Lattice parameter a, bulk modulus and Debye temperature of crystals of space group P6/mmm that contain silicon

Calculated with PET-OMat-S in UPET, the lattice parameter a, bulk modulus and Debye temperature of 10 crystals of space group P6/mmm that contain silicon are summarized in the following table.

| crystal | a (Å) | bulk modulus (GPa) | elastic Debye temperature (K) |
|---|---|---|---|
| LaPd2Si3 | 5.4043 | 108.2 | 294.7 |
| LaFe3Si2 | 5.3295 | 117.8 | 394.3 |
| TiFe6Si6 | 4.8515 | 178.1 | 567.6 |
| HfFe6Si6 | 4.8819 | 178.6 | 505.1 |
| ZrFe6Si6 | 4.8952 | 182.6 | 553.3 |
| TaFe6Si6 | 4.8589 | 183.5 | 507.4 |
| ThRu3Si2 | 5.6407 | 194.1 | 419.0 |
| ZrCo6Si6 | 4.8969 | 202.4 | 629.9 |
| LaOs3Si2 | 5.6341 | 202.6 | 317.5 |
| TiCo6Si6 | 4.8585 | 204.1 | 664.5 |

There is a clear tendency for the lattice parameter a to be smaller in crystals whose Debye temperature is higher. Exceptions do occur. ZrCo6Si6 has a higher Debye temperature than TaFe6Si6 (629.9 K against 507.4 K), yet its lattice parameter a is larger (4.8969 Å against 4.8589 Å). For the 3 entries that contain lanthanum, the mean lattice parameter a is 5.4560 Å, against 4.9834 Å for the others.